### Net spin moment per atom and formation energy of crystals of space group Cmcm

The 6 crystals of space group Cmcm in this table are compared by net spin moment per atom and formation energy. The calculations used PBE and were run in VASP. The mean atomic mass follows from the formula of each crystal and therefore does not depend on the calculations.

```
crystal      net moment per atom (μB)  formation energy (eV/atom)  mean atomic mass (u)
Ba2MnOs4Si4                      0.36                      −0.279                 109.4
VSnH3                            0.31                       0.258                  34.5
LaGa6Co2Ru                       0.10                      −0.333                  77.6
Sc2Ga9Co3                        0.00                      −0.452                  63.9
Nb3Co4Si7                        0.00                      −0.335                  50.8
K4NiAs2                          0.00                      −0.292                  52.1
```

Crystals with a higher formation energy tend to have a larger net spin moment per atom. Compare VSnH3 (formation energy 0.258 eV/atom, net spin moment per atom 0.31 μB) with Ba2MnOs4Si4 (formation energy −0.279 eV/atom, net spin moment per atom 0.36 μB). The formation energy is higher for VSnH3, but the net spin moment per atom is smaller, contrary to the tendency. The mean net spin moment per atom is 0.03 μB for the 3 crystals that contain cobalt and 0.22 μB for all others.